Crystals that contain tellurium: calculated band gaps

For 6 crystals that contain tellurium, the band gaps given below were calculated with HSE06 using the unnamed code. Each crystal structure had been relaxed with r2SCAN+rVV10 beforehand. Unlike the other columns, the mean atomic mass comes directly from the formula, not from the calculations.

```
crystal    structure  mean atomic mass (u)  band gap (eV)
AlPbTe3        P-31m                 123.4           0.00
Ti2TeSe2S       P3m1                  68.9           0.00
V2TeSe2S        P3m1                  69.9           0.00
AlSnTe3        P-31m                 105.7           1.05
AlGeTe3        P-31m                  96.5           1.66
AlSiTe3        P-31m                  87.6           1.69
```

Sorting the crystals by mean atomic mass gives no clear pattern in their band gap.